**Crystals that contain germanium: elastic constant C44, elastic constant C11 and shear modulus**

I ran PET-OMAD-S calculations in UPET 0.3.1 for 10 crystals that contain germanium, and the table collects their elastic constant C44, elastic constant C11 and shear modulus.

| crystal | C44 (GPa) | C11 (GPa) | shear modulus (GPa) |
|---|---|---|---|
| Ru4Si3Ge (R3) | 77.23 | 322.8 | 86.1 |
| CoGe (P2_13) | 92.85 | 266.1 | 82.6 |
| TiMoSiGe (P-6m2) | 152.75 | 168.9 | 63.0 |
| Ge2SnC (P-6m2) | 46.20 | 158.7 | 53.5 |
| Si7Ge (R3m) | 43.77 | 158.4 | 49.1 |
| ScAuGe (half-Heusler) | 56.71 | 138.7 | 39.0 |
| Ge2SeS (P4/mmm) | 18.66 | 110.5 | 34.9 |
| Li2AuGe (F-43m) | 64.41 | 82.8 | 30.8 |
| Ge4Te3Se (R3m) | 40.14 | 82.4 | 25.3 |
| GeSn2Pb4C (P3m1) | 9.21 | 45.5 | 7.9 |

Whether I sort by shear modulus or by elastic constant C11, the crystals come out in the same order. The highest shear modulus in the table belongs to Ru4Si3Ge (86.1 GPa), the lowest to GeSn2Pb4C (7.9 GPa). Mean shear modulus: 66.1 GPa for the 3 crystals that contain silicon, 39.1 GPa for all others.